A comparison of mean nearest-neighbour distance and lattice parameter c among crystals of space group P-42_1m that contain nitrogen

Here we give the mean nearest-neighbour distance and lattice parameter c for 6 crystals of space group P-42_1m that contain nitrogen. These are calculated values, obtained with PBE in VASP. It should be kept in mind that such calculations cannot tell us whether every one of these crystals can actually be made. Some are known only on paper.

| crystal | mean nearest-neighbour distance (Å) | c (Å) |
|---|---|---|
| Lu2Si3N4O3 | 1.791 | 4.8657 |
| Sc2Si3N4O3 | 1.763 | 4.7741 |
| HfTiN | 2.121 | 6.3007 |
| Hf4CN | 2.249 | 6.6091 |
| La2Si3N4O3 | 1.827 | 5.1637 |
| Y2Si3N4O3 | 1.805 | 4.9403 |

The lattice parameter c ranges from 4.7741 Å for Sc2Si3N4O3 to 6.6091 Å for Hf4CN. The order of the crystals by lattice parameter c matches their order by mean nearest-neighbour distance exactly. The lattice parameter c climbs without a break along Sc2Si3N4O3 4.7741 Å, Y2Si3N4O3 4.9403 Å, La2Si3N4O3 5.1637 Å, where one element is replaced by the one below it in the periodic table.